Calculated Fermi velocity and density of states near the Fermi level for crystals of two elements

Calculated Fermi velocity and density of states near the Fermi level for 15 crystals of two elements. Method PBEsol, program GPAW. The mean atomic mass needs no calculation and is given from the formula.

| crystal | mean atomic mass (u) | mean Fermi velocity (×10⁵ m/s) | DOS within 0.2 eV of the Fermi level (states/eV per atom) |
|---|---|---|---|
| Mn3Al (I4/mmm) | 47.9 | 2.6 | 1.0 |
| MnAl2 (P4/mmm) | 36.3 | 3.7 | 0.6 |
| RhMo2 (fluorite) | 98.3 | 3.7 | 1.1 |
| HfRh3 (Cu3Au type) | 121.8 | 4.2 | 0.9 |
| NbAl (WC type) | 59.9 | 4.8 | 0.7 |
| ZrTa (R-3m) | 136.1 | 5.1 | 1.4 |
| NaS (CsCl type) | 27.5 | 5.2 | 0.9 |
| AuSe (C2/m) | 138.0 | 5.2 | 0.2 |
| AgS (C2/c) | 70.0 | 6.0 | 0.4 |
| Al2Ru (P4/mmm) | 51.7 | 8.3 | 0.4 |
| Cd2Pt (antifluorite) | 140.0 | 10.5 | 0.3 |
| LiAu3 (I4/mmm) | 149.5 | 11.0 | 0.2 |
| Ag2Sn (R-3m) | 111.5 | 11.2 | 0.3 |
| SiPb (I-4m2) | 117.6 | 12.2 | 0.5 |
| In3Cu (Cu3Au type) | 102.0 | 12.7 | 0.4 |

Range of Fermi velocity: from 2.6 ×10⁵ m/s for Mn3Al to 12.7 ×10⁵ m/s for In3Cu. Crystals with a higher density of states near the Fermi level mostly have a lower Fermi velocity.

Counterexample: density of states near the Fermi level of SiPb is higher than that of AuSe (0.5 states/eV per atom, 0.2 states/eV per atom), yet the Fermi velocity of SiPb is higher (12.2 ×10⁵ m/s, 5.2 ×10⁵ m/s). Averaged over the 4 crystals that contain aluminium, the Fermi velocity is 4.9 ×10⁵ m/s. Over the rest it is 7.9 ×10⁵ m/s.